This table holds calculated formation energy, density, volume per atom and maximum zone-centre phonon frequency without LO shift for 14 crystals that contain silicon. The method is vdW-DF-C09, and the program is SIESTA.

\begin{tabular}{lrrrr}
\hline
crystal & formation energy (eV/atom) & density (g/cm³) & volume per atom (Å³) & max. phonon at Γ, no LO shift (cm⁻¹) \\
\hline
Ti3NiSi8 (Pm-3m) & -0.144 & 3.572 & 16.543 & 420 \\
CdMoSiO6 (P312) & -2.252 & 5.491 & 11.170 & 785 \\
PtSi2 (fluorite) & -0.402 & 8.484 & 16.392 & 314 \\
NiRu3Si8 (Pm-3m) & -0.295 & 5.503 & 14.751 & 367 \\
Sr3SiO (Pm-3m) & -1.600 & 4.101 & 24.860 & 307 \\
TiSi (NiAs type) & -0.581 & 4.264 & 14.787 & 441 \\
Cd2Si (antifluorite) & 0.234 & 6.421 & 21.803 & 213 \\
NiSi2 (fluorite) & -0.370 & 4.774 & 13.318 & 335 \\
Sr2SiO4 (I4/mmm) & -3.172 & 5.283 & 12.003 & 628 \\
ZnSiN2 (R3m) & -0.808 & 4.775 & 10.562 & 992 \\
Li2SiTe3 (Imm2) & -0.472 & 3.991 & 29.452 & 388 \\
MnAlCoSi (F-43m) & -0.463 & 6.334 & 11.072 & 381 \\
HfPtSi (half-Heusler) & -1.001 & 11.993 & 18.538 & 273 \\
Mg2Si (antifluorite) & -0.160 & 1.970 & 21.544 & 286 \\
\hline
\end{tabular}

The maximum zone-centre phonon frequency without LO shift ranges from 213 cm⁻¹ for Cd2Si up to 992 cm⁻¹ for ZnSiN2. Crystals with a larger volume per atom mostly have a lower maximum zone-centre phonon frequency without LO shift. Compare Ti3NiSi8 and NiSi2. The volume per atom of Ti3NiSi8 is larger, 16.543 Å³ against 13.318 Å³, but its maximum zone-centre phonon frequency without LO shift is higher: 420 cm⁻¹ against 335 cm⁻¹.